Gap between filled and empty levels and maximum atomic spin moment of point defects in crystals that contain nitrogen

Table lists 8 point defects in crystals that contain nitrogen with gap between filled and empty levels and maximum atomic spin moment, calculated with HSE06@PBE in GPAW. Crystal structures were relaxed with PBEsol before these calculations.

<table>
<tr><th>crystal</th><th>crystal structure</th><th>defect</th><th>gap between filled and empty levels (eV)</th><th>max. spin moment of an atom (μB)</th></tr>
<tr><td>Si2GeN4</td><td>Pm</td><td>12.5% Bi</td><td>1.3</td><td>0.15</td></tr>
<tr><td>Si3Ge3N8</td><td>R-3m</td><td>3.12% C</td><td>1.0</td><td>0.16</td></tr>
<tr><td>Sr2NCl</td><td>R-3m</td><td>Sr vacancy, +1% biaxial strain in the (0001) plane, cell of 27 atoms</td><td>0.8</td><td>0.18</td></tr>
<tr><td>MgGeN2</td><td>P3m1</td><td>Mg vacancy, −2.25% biaxial strain in the (0001) plane, cell of 35 atoms</td><td>1.4</td><td>0.21</td></tr>
<tr><td>BaSi6N8</td><td>Imm2</td><td>12.5% C</td><td>1.5</td><td>0.21</td></tr>
<tr><td>Si3N4</td><td>P6_3/m</td><td>far pair of C dopants, cell of 28 atoms</td><td>1.7</td><td>0.23</td></tr>
<tr><td>Ge3Sn3N8</td><td>Pm</td><td>6.25% C</td><td>1.6</td><td>0.23</td></tr>
<tr><td>SiGe5N8</td><td>Pm</td><td>C-doped, cell of 28 atoms</td><td>2.0</td><td>0.25</td></tr>
</table>

- The largest maximum atomic spin moment belongs to C-doped SiGe5N8 (0.25 μB) and the smallest to Si2GeN4 with 12.5% Bi (0.15 μB).
- Where the gap between filled and empty levels is larger, the maximum atomic spin moment is mostly larger too.
- Si2GeN4 with 12.5% Bi and the Sr vacancy in Sr2NCl go against the trend. Gap between filled and empty levels: 1.3 eV and 0.8 eV. Maximum atomic spin moment: 0.15 μB and 0.18 μB, so the maximum atomic spin moment of Si2GeN4 with 12.5% Bi is smaller.